The table lists the bulk modulus and maximum zone-centre phonon frequency without LO shift of 10 crystals that contain carbon. All values were calculated with MACE-MPA-0 in MACE 0.3.16.

```
crystal,structure,bulk modulus (GPa),"max. phonon at Γ, no LO shift (cm⁻¹)"
HgPd3C,Pm-3m,134,139
GePb5C4,R3m,66,432
Ta6C5,C2/m,300,685
Mg2Co3Ni3C2,P4mm,160,537
Nb3CO2,P-3m1,239,498
Mn3Zn2Cr3C2,P4mm,149,638
ZrTa2CN2,Pm,245,544
TaNb3C4,Pmmm,345,639
PrMn2Ge2C,P4/mmm,119,453
Ti3V3Al2C4,P3m1,199,681
```

Ta6C5 shows the highest maximum zone-centre phonon frequency without LO shift in the table, with 685 cm⁻¹. HgPd3C lies at the other end, with 139 cm⁻¹. Crystals with a higher maximum zone-centre phonon frequency without LO shift tend to have a higher bulk modulus. Mn3Zn2Cr3C2 runs against this tendency when compared with Nb3CO2. Its maximum zone-centre phonon frequency without LO shift is higher, with 638 cm⁻¹ as opposed to 498 cm⁻¹. Its bulk modulus, however, is lower, with 149 GPa as opposed to 239 GPa. The maximum zone-centre phonon frequency without LO shift is almost identical for Mn3Zn2Cr3C2 (638 cm⁻¹) and TaNb3C4 (639 cm⁻¹). The bulk modulus, by contrast, is 149 GPa for Mn3Zn2Cr3C2 and 345 GPa for TaNb3C4.